This table gives the effective hole mass and longitudinal speed of sound of 7 crystals that contain aluminium. The values are results of calculations with HISS in the unnamed code. Unlike the other columns, the mean atomic mass requires no calculation. The formula determines it.

| crystal | structure | hole mass (mₑ) | mean atomic mass (u) | longitudinal speed of sound (km/s) |
|---|---|---|---|---|
| Zn2AlAuTe4 | I-42m | 0.32 | 108 | 3.8 |
| Zn2AlAgTe4 | I-42m | 0.35 | 97 | 3.8 |
| NaZn2AlTe4 | I-42m | 0.39 | 86 | 3.6 |
| Mg2AlAgSe4 | I-42m | 1.45 | 62 | 4.4 |
| Al2Cu2SeS3 | C2 | 0.68 | 45 | 5.8 |
| Al3BAs2P2 | Fmm2 | 0.30 | 38 | 7.5 |
| AlB3As2P2 | Fmm2 | 0.25 | 34 | 8.6 |

Among these crystals, the longitudinal speed of sound of AlB3As2P2 is highest, namely 8.6 km/s. That of NaZn2AlTe4 is lowest, namely 3.6 km/s. An inverse trend is visible. Crystals with a higher longitudinal speed of sound mostly show a lower mean atomic mass. Compare Zn2AlAuTe4 and NaZn2AlTe4. The longitudinal speed of sound of Zn2AlAuTe4 is higher, at 3.8 km/s against 3.6 km/s. Yet its mean atomic mass is higher: 108 u against 86 u. Of the crystals listed, 3 contain tellurium. Their mean longitudinal speed of sound is 3.7 km/s. The mean for the remainder is 6.6 km/s.

Whether all of these crystals can be made is not shown by such calculations. Some of them are purely theoretical.